Mean nearest-neighbour distance, effective electron mass and formation energy of crystals of space group Pm

For each of 8 crystals of space group Pm, mean nearest-neighbour distance, effective electron mass and formation energy are given. These were obtained with PBEsol, run in VASP.

```
crystal        mean nearest-neighbour distance (Å)  electron mass (mₑ)  formation energy (eV/atom)
TaNbAs2O10                                   1.839               0.397                       −1.89
HfSiGeSnO8                                   1.902               0.323                       −2.41
SiGeSnN4                                     1.815               0.279                       −0.36
B12BiSb2As3P6                                2.028               0.268                        0.00
K8ZnHgAs2P2                                  2.882               0.262                       −0.40
Sc2AlGa3N6                                   2.108               0.245                       −0.95
Mg4Te2SeS                                    2.567               0.212                       −1.03
Mg5ZnTeSe3S2                                 2.479               0.189                       −1.09
```

A larger effective electron mass mostly goes with a smaller mean nearest-neighbour distance here. Compare K8ZnHgAs2P2 (effective electron mass 0.262 mₑ, mean nearest-neighbour distance 2.882 Å) with Mg5ZnTeSe3S2 (effective electron mass 0.189 mₑ, mean nearest-neighbour distance 2.479 Å). K8ZnHgAs2P2 has the larger effective electron mass, yet the larger mean nearest-neighbour distance. At 2.882 Å, the mean nearest-neighbour distance of K8ZnHgAs2P2 is the largest in the table. The smallest is that of SiGeSnN4, at 1.815 Å.